**Computed minimum direct gap, ionisation energy and electron affinity for films with (100) faces**

For 11 films with (100) faces we calculated the minimum direct gap, ionisation energy and electron affinity with AM05, using SIESTA 5.4.2. The results are collected in the table below. Before these calculations, all structures had been relaxed with PBE.

```
crystal	crystal structure	film	minimum direct gap (eV)	ionisation energy (eV)	electron affinity (eV)
ZrO2(100)	Pca2_1	5.3 Å	3.698	7.0	3.303
MgZnO2(100)	C2/m	19.3 Å	2.464	4.9	2.629
Mg5TeSe3S(100)	Imm2	6.4 Å	2.098	5.1	3.026
Zn4HgTeSe4(100)	Imm2	4.2 Å	2.037	5.5	3.490
LiBeAs(100)	P4/nmm	11.3 Å	1.758	4.1	2.915
In5AsN4(100)	Imm2	3.7 Å	1.649	5.1	3.710
CdHg4Se5(100)	I-4m2	4.4 Å	1.560	5.5	3.978
Pb5SeS4(100)	Immm	8.6 Å	1.419	4.6	3.365
ZnSiO3(100)	C2/m	17.8 Å	1.386	6.2	4.867
BaZrS3(100)	Pnma	10.8 Å	0.894	5.6	4.698
CsVAs2Te7(100)	C2	5.3 Å	0.393	4.6	4.314
```

The minimum direct gap spans a range from 0.393 eV for CsVAs2Te7(100) up to 3.698 eV for ZrO2(100). In most rows, a larger minimum direct gap is paired with a smaller electron affinity. Treat this as a tendency, not a rule. ZrO2(100) and LiBeAs(100) go against this tendency. The minimum direct gap of ZrO2(100) (3.698 eV) is larger than that of LiBeAs(100) (1.758 eV), yet its electron affinity (3.303 eV) is larger than the electron affinity of LiBeAs(100) (2.915 eV). A second exception is In5AsN4(100), which has a larger minimum direct gap than Pb5SeS4(100) (1.649 eV against 1.419 eV), yet its electron affinity is larger than that of Pb5SeS4(100) (3.710 eV against 3.365 eV). For the 3 crystals that contain oxygen, the mean minimum direct gap comes to 2.516 eV. For all others it comes to 1.476 eV.